The following 6 crystals of space group Pnnm are listed with their net spin moment per atom and density of states near the Fermi level, as calculated with LDA in the program CP2K 2026.2. Structural relaxation was done beforehand with PBEsol, a different method from that of the calculations themselves. Unlike the other columns, the mean atomic mass is not calculated but taken from the formula of each crystal.

\begin{tabular}{lrrr}
\hline
crystal & net moment per atom (μB) & DOS within 0.2 eV of the Fermi level (states/eV per atom) & mean atomic mass (u) \\
\hline
MnO2 & 0.00 & 0.251 & 28.98 \\
MnCrP2 & 0.15 & 0.656 & 42.22 \\
Fe2C & 1.07 & 0.795 & 41.23 \\
MnCrAs2 & 1.25 & 0.633 & 64.19 \\
MnCrSb2 & 1.40 & 0.586 & 87.61 \\
MnCrBi2 & 1.61 & 0.598 & 131.22 \\
\hline
\end{tabular}

The net spin moment per atom ranges from 0.00 μB for MnO2 to 1.61 μB for MnCrBi2. As a rule, the crystals with the larger net spin moment per atom are also those whose mean atomic mass is higher. One counterexample is Fe2C, whose net spin moment per atom of 1.07 μB is larger than that of MnCrP2 (0.15 μB), although its mean atomic mass, 41.23 u, is lower than the 42.22 u of MnCrP2.